Density of states near the Fermi level, formation energy and Fermi velocity for a set of crystals that contain selenium

The following table covers 7 crystals that contain selenium. The density of states near the Fermi level, formation energy and Fermi velocity given there were calculated in GPAW with WC. The mean atomic mass is simply derived from the formula and is not a calculated result.

| crystal | structure | mean atomic mass (u) | DOS within 0.2 eV of the Fermi level (states/eV per atom) | formation energy (eV/atom) | mean Fermi velocity (×10⁵ m/s) |
|---|---|---|---|---|---|
| Zn2SeS | R-3m | 60.45 | 0.228 | -0.479 | 4.1 |
| PbSe | CsCl type | 143.09 | 0.491 | -0.334 | 5.3 |
| PdSe | NiAs type | 92.70 | 0.467 | -0.291 | 4.9 |
| Ni2SeS | R-3m | 57.10 | 0.640 | -0.262 | 5.0 |
| SnSe | CsCl type | 98.84 | 0.509 | -0.234 | 7.5 |
| GeSe | CsCl type | 75.80 | 0.579 | 0.073 | 8.1 |
| WSe3 | ReO3 type | 105.19 | 0.703 | 0.238 | 6.0 |

Crystals with a higher density of states near the Fermi level tend, on the whole, to have a higher formation energy as well. An exception can be seen in PbSe, whose density of states near the Fermi level (0.491 states/eV per atom) is higher than that of PdSe (0.467 states/eV per atom), while its formation energy (-0.334 eV/atom) is lower than that of PdSe (-0.291 eV/atom). The highest density of states near the Fermi level belongs to WSe3 (0.703 states/eV per atom), and the lowest density of states near the Fermi level to Zn2SeS (0.228 states/eV per atom).